Crystals of space group P-4m2: band gap and mean nearest-neighbour distance

For 10 crystals of space group P-4m2, this entry gives band gap and mean nearest-neighbour distance as obtained from r2SCAN calculations in VASP. Unlike the other columns, the mean atomic mass requires no calculation beyond the formula.

| crystal | mean atomic mass (u) | band gap (eV) | mean nearest-neighbour distance (Å) |
|---|---|---|---|
| TaW7 | 183.48 | 0.000 | 2.6130 |
| TaIr2Mo5 | 130.64 | 0.000 | 2.5659 |
| Mg2Co3Pt3C2 | 83.47 | 0.000 | 2.1404 |
| InAgS2 | 71.70 | 0.639 | 2.5033 |
| Mo8N5 | 64.43 | 0.000 | 2.1075 |
| AlCuSe2 | 62.12 | 1.198 | 2.4083 |
| AgGaS2 | 60.43 | 1.117 | 2.3602 |
| Al2TeC | 48.39 | 0.000 | 2.1865 |
| ScCuS2 | 43.16 | 1.488 | 2.3583 |
| GaBN2 | 27.14 | 3.609 | 1.7085 |

Crystals with a higher mean atomic mass tend to have a smaller band gap. Compared with Al2TeC, InAgS2 has a higher mean atomic mass, 71.70 u against 48.39 u. Even so, its band gap of 0.639 eV is larger than that of Al2TeC, 0.000 eV.